Listed here are 15 crystals that contain copper together with their mean nearest-neighbour distance, elastic constant C12 and Poisson's ratio. The values were computed with SevenNet-l3i5 in SevenNet.

| crystal | mean nearest-neighbour distance (Å) | C12 (GPa) | Poisson's ratio |
|---|---|---|---|
| Cu3Ru2 (R-3m) | 2.5860 | 151 | 0.372 |
| ScVCu2 (P4/mmm) | 2.6637 | 119 | 0.353 |
| CuIr (NiAs type) | 2.6666 | 230 | 0.360 |
| CuGeP2 (I-42d) | 2.3029 | 86 | 0.376 |
| ZrCuP (P-62m) | 2.5211 | 102 | 0.354 |
| BaCu3Ru4O12 (Im-3) | 2.0046 | 148 | 0.350 |
| Al2Cu2Ag (R3m) | 2.6255 | 87 | 0.367 |
| CuPd2Sn3 (R-3c) | 2.6726 | 97 | 0.426 |
| CaZrCu2Sn2 (R3m) | 2.6987 | 52 | 0.307 |
| InCuAu2 (P3m1) | 2.7674 | 82 | 0.445 |
| VCu2Ge (P4/mmm) | 2.5619 | 167 | 0.385 |
| NaNb2CuO6 (R3) | 1.9776 | 126 | 0.377 |
| CdCu2SnO4 (P-3m1) | 1.9347 | 63 | 0.391 |
| Co2NiCu (I4/mmm) | 2.4643 | 215 | 0.344 |
| AlInCu3O6 (R3m) | 1.9557 | 128 | 0.441 |

The elastic constant C12 ranges from 52 GPa for CaZrCu2Sn2 to 230 GPa for CuIr. No clear connection between the Poisson's ratio and the elastic constant C12 is apparent in these data. The 3 crystals that contain tin have a mean elastic constant C12 of 71 GPa. The others have a mean of 137 GPa.